This table holds maximum atomic spin moment and degree of spin polarisation near the Fermi level for 7 crystals that contain nickel. The values come from PBE calculations in FLEUR MaX-R8.1. The structures were relaxed beforehand with PBEsol. No calculation enters the mean atomic mass, which follows from the formula.

| crystal | mean atomic mass (u) | max. spin moment of an atom (μB) | degree of spin polarisation (%) |
|---|---|---|---|
| LaGdNi4 (F-43m) | 88.5 | 6.9 | 9.11 |
| Ni2AgIr3 (P3m1) | 133.7 | 0.8 | 14.51 |
| Co4NiCu2Ir (P2/m) | 76.7 | 1.8 | 59.19 |
| Fe3CoNiPt (P4mm) | 80.0 | 2.8 | 62.55 |
| FeNi2Au (Pmma) | 92.6 | 2.9 | 65.00 |
| Fe4Co3Ni (P4/mmm) | 57.4 | 2.8 | 70.12 |
| La2CrNiO6 (R-3) | 48.5 | 1.9 | 100.00 |

The degree of spin polarisation near the Fermi level is highest for La2CrNiO6 (100.00 %) and lowest for LaGdNi4 (9.11 %). Degree of spin polarisation near the Fermi level and mean atomic mass mostly move in opposite directions here. One exception: FeNi2Au has a higher degree of spin polarisation near the Fermi level than Co4NiCu2Ir (65.00 % against 59.19 %), while its mean atomic mass is higher (92.6 u against 76.7 u).